# Crystals of space group P3m1 that contain phosphorus and their effective hole mass and Debye temperature

The table that follows gathers 7 crystals of space group P3m1 that contain phosphorus together with their effective hole mass and Debye temperature. The values are not measured but calculated, with PBEsol as implemented in VASP.

```json
[
  {"crystal": "Al2Ga3InP6", "hole mass (mₑ)": 0.32, "elastic Debye temperature (K)": 417.54},
  {"crystal": "Mg3AsP", "hole mass (mₑ)": 0.23, "elastic Debye temperature (K)": 368.33},
  {"crystal": "B8P7N", "hole mass (mₑ)": 0.37, "elastic Debye temperature (K)": 1105.18},
  {"crystal": "Ga3In3AsP5", "hole mass (mₑ)": 0.14, "elastic Debye temperature (K)": 333.68},
  {"crystal": "SrMg2AsP", "hole mass (mₑ)": 0.29, "elastic Debye temperature (K)": 392.55},
  {"crystal": "Al2InP3", "hole mass (mₑ)": 0.30, "elastic Debye temperature (K)": 414.53},
  {"crystal": "Al6SbAs3P2", "hole mass (mₑ)": 0.28, "elastic Debye temperature (K)": 385.52}
]
```

Of the crystals in the table, B8P7N has the largest effective hole mass, 0.37 mₑ, and Ga3In3AsP5 the smallest, 0.14 mₑ. Sorted by effective hole mass or sorted by Debye temperature, the crystals follow one and the same sequence.